# Table of fluorine interstitials in crystals that contain oxygen with their maximum shift of a host atom, maximum gap near the Fermi level and maximum atomic spin moment

The table lists the maximum shift of a host atom, maximum gap near the Fermi level and maximum atomic spin moment of 10 fluorine interstitials in crystals that contain oxygen, calculated with PBE in VASP.

| crystal | crystal structure | defect | max. shift of a host atom (Å) | max. gap near the Fermi level (eV) | max. spin moment of an atom (μB) |
|---|---|---|---|---|---|
| LuY3O6 | R3 | F interstitial, cell of 31 atoms | 0.2 | 4.6 | 0.11 |
| Hf3GeO8 | P-43m | F interstitial, cell of 25 atoms | 0.2 | 4.2 | 0.10 |
| TiSi2O6 | C222 | F interstitial, cell of 37 atoms | 0.6 | 3.8 | 0.23 |
| SiO2 | P4_2/mnm | F interstitial, cell of 25 atoms | 0.7 | 3.4 | 0.51 |
| Li16Nb2N8O | R-3 | F interstitial, cell of 28 atoms | 0.2 | 3.3 | 0.10 |
| AlInO3 | R3c | F interstitial, cell of 41 atoms | 0.3 | 2.2 | 0.15 |
| CeO2 | fluorite | F interstitial, cell of 25 atoms | 0.1 | 1.7 | 0.07 |
| HfTiSi2O8 | Cmmm | F interstitial, cell of 25 atoms | 1.3 | 1.4 | 0.32 |
| AlCuO2 | P6_3/mmc | F interstitial, cell of 33 atoms | 0.3 | 1.0 | 0.24 |
| HfTiO4 | P-42_1m | F interstitial, cell of 25 atoms | 2.5 | 1.0 | 0.39 |

The maximum atomic spin moment and the maximum shift of a host atom tend to rise together: a larger maximum atomic spin moment usually comes with a larger maximum shift of a host atom. Compare the F interstitial in SiO2 with the F interstitial in HfTiSi2O8: the maximum atomic spin moment is 0.51 μB for the F interstitial in SiO2 and 0.32 μB for the F interstitial in HfTiSi2O8, while the maximum shift of a host atom is 0.7 Å and 1.3 Å. So the crystal with the larger maximum atomic spin moment here has the smaller maximum shift of a host atom. Crystals that contain titanium, 3 in this table, reach a mean maximum shift of a host atom of 1.5 Å, while the others average 0.3 Å.